The table below lists the calculated formation energy and lattice parameter a of 15 crystals of space group P3m1 that contain sulfur. All values were obtained with rev-vdW-DF2 in CP2K 2026.2.

| crystal | formation energy (eV/atom) | a (Å) |
|---|---|---|
| ReW3Se4S4 | -0.635 | 3.2326 |
| W2Se3S | -0.656 | 3.2780 |
| Ti2SeS3 | -1.288 | 3.3749 |
| Nb3ReSe4S4 | -0.855 | 3.3847 |
| Ti2Se3S | -1.136 | 3.4521 |
| TiMoTe3S | -0.633 | 3.5782 |
| Ge4Se7S | -0.149 | 3.6369 |
| HfMoTe3S | -0.703 | 3.6530 |
| ZrMoTe3S | -0.724 | 3.6740 |
| Zr4TeSe6S | -1.364 | 3.7853 |
| ZrSn2Se3S3 | -0.737 | 3.7862 |
| CdZnS2 | -0.805 | 3.9938 |
| ZnCd3S4 | -0.768 | 4.0897 |
| AuBiS2 | -0.029 | 4.2128 |
| Cd3HgTe2S2 | -0.451 | 4.4430 |

No consistent connection between formation energy and lattice parameter a can be read from these values. The 3 crystals that contain cadmium have a mean lattice parameter a of 4.1755 Å, the others one of 3.5874 Å.